## Table of Poisson's ratio, shear modulus and band gap for crystals of four elements

The table lists Poisson's ratio, shear modulus and band gap for 15 crystals of four elements, all calculated with PBEsol in the unnamed plane-wave code.

```
crystal	structure	Poisson's ratio	shear modulus (GPa)	band gap (eV)
Sc2PdPtSb2	P-4m2	0.2983	54.85	0.29
AlGaInAs3	Imm2	0.2715	35.14	0.45
Al2GaCu3S6	C2/m	0.3679	23.41	0.94
SrPtTeO6	P312	0.3077	45.95	2.27
AgIrWMo	Pmm2	0.3034	127.24	0.00
Zn4BeTe2Se3	Imm2	0.2924	29.25	1.20
TiTaSi3Ge	C2	0.2004	125.26	0.00
AlGa2In2P5	R3m	0.2725	40.87	0.87
Mg8TeSeS6	Pm	0.3601	16.12	1.95
TiNb2CN2	I4/mmm	0.2639	165.57	0.00
ZrNb2MoN4	P-6m2	0.2779	168.88	0.00
HfTi2C2N	I4mm	0.1983	199.57	0.00
TiRuPb2O6	P4/mmm	0.3220	79.87	0.00
TaWMo2As4	Pmm2	0.2631	113.12	0.00
Al3In2As2P3	R3m	0.2833	36.61	0.82
```

There is a general tendency for a larger band gap to come with a lower shear modulus. An exception is SrPtTeO6 against AlGaInAs3. Its band gap is larger (2.27 eV against 0.45 eV), yet its shear modulus is higher (45.95 GPa against 35.14 GPa). Among the 3 crystals that contain tellurium, the mean band gap comes to 1.81 eV, while the others have a mean of 0.28 eV.